## Results for point defects in crystals that contain carbon: defect formation energy and maximum shift of a host atom

The table lists the defect formation energy and maximum shift of a host atom of 9 point defects in crystals that contain carbon. All values come from calculations with PET-OMAD-S in UPET.

| crystal | crystal structure | defect | defect formation energy (eV) | max. shift of a host atom (Å) |
|---|---|---|---|---|
| WSiC2 | P3m1 | Si-on-C antisite (next to 4 Si), cell of 32 atoms | 2.82 | 0.64 |
| Al8C3N4 | R-3m | N vacancy (site 2 of 2), cell of 44 atoms | 3.95 | 0.22 |
| Zr2Hf2MoC5 | R-3m | C vacancy (next to 3 Hf and 3 Mo), cell of 29 atoms | -0.16 | 0.19 |
| Hf4SiCN2 | C2/m | Si-on-N antisite, cell of 24 atoms | 3.33 | 0.16 |
| Nb10Si6C | P-31m | Nb vacancy (site 2 of 3), cell of 33 atoms | 1.79 | 0.12 |
| MoC | WC type | Mo vacancy, cell of 35 atoms | 5.24 | 0.10 |
| ZrTa2C3 | Immm | Zr vacancy, cell of 29 atoms | 5.89 | 0.10 |
| Nb3AlC2 | P6_3/mmc | Nb vacancy (3-fold site), cell of 47 atoms | 3.82 | 0.06 |
| Zr3NbC4 | R-3m | Nb-on-Zr antisite (site 2 of 2), cell of 32 atoms | 0.30 | 0.05 |

Knowing the defect formation energy of a crystal here says little about its maximum shift of a host atom. The defects considered are neutral. Their energies take the pure elements as the reservoir for exchanged atoms.